Films with (010) faces that contain oxygen and their electron affinity, ionisation energy and minimum direct gap

Here are 18 films with (010) faces that contain oxygen. The columns show electron affinity, ionisation energy and minimum direct gap. These are calculated values. The method is PBE0@PBE, and the program is GPAW. A separate method was used for the structures. They were relaxed with PBEsol first.

| crystal | crystal structure | film | electron affinity (eV) | ionisation energy (eV) | minimum direct gap (eV) |
|---|---|---|---|---|---|
| Mg2SnO4(010) | Pbam | 4.9 Å | 2.6 | 7.97 | 5.7 |
| LaTaO4(010) | C2/c | 17.1 Å | 2.0 | 8.49 | 6.5 |
| LaYO3(010) | P2_1/m | 3.8 Å | 0.9 | 6.20 | 5.6 |
| LaSbO4(010) | Pbcn | 12.9 Å | 1.7 | 6.89 | 5.2 |
| MgZnO2(010) | Cm | 6.5 Å | 2.9 | 7.58 | 4.6 |
| ZrO2(010) | Pnma | 6.8 Å | 1.2 | 7.31 | 6.1 |
| Nb2O5(010) | Pmmn | 12.9 Å | 3.5 | 7.36 | 4.9 |
| ZrHfO4(010) | Pc | 5.0 Å | 2.8 | 8.78 | 6.1 |
| MgSnO2(010) | P2_1/m | 7.0 Å | 2.2 | 5.69 | 3.5 |
| SiGeO4(010) | Pc | 14.1 Å | 4.1 | 9.79 | 5.7 |
| YTaO4(010) | P2/c | 16.3 Å | 2.5 | 9.23 | 6.9 |
| SnSiO4(010) | Cmmm | 12.9 Å | 5.0 | 9.00 | 4.1 |
| BaSeO3(010) | P2_1/m | 8.5 Å | 1.6 | 7.36 | 5.8 |
| HfO2(010) | P2_1/c | 10.3 Å | 1.2 | 5.24 | 4.0 |
| SiGeN2O(010) | Cc | 11.3 Å | 3.2 | 7.90 | 4.7 |
| GeSnO4(010) | Cmmm | 6.6 Å | 5.9 | 9.45 | 3.6 |
| GaPN2O(010) | Cm | 8.8 Å | 3.4 | 8.53 | 5.2 |
| MgZn3O4(010) | Cm | 6.5 Å | 3.5 | 7.79 | 4.3 |

There is a trend here. Where the electron affinity is larger, the ionisation energy is mostly higher as well. Not every pair fits. Nb2O5(010) has the larger electron affinity, 3.5 eV compared with 2.5 eV for YTaO4(010). Its ionisation energy, 7.36 eV, is lower than the 9.23 eV of YTaO4(010). Among these crystals, GeSnO4(010) has the largest electron affinity. LaYO3(010) has the smallest one.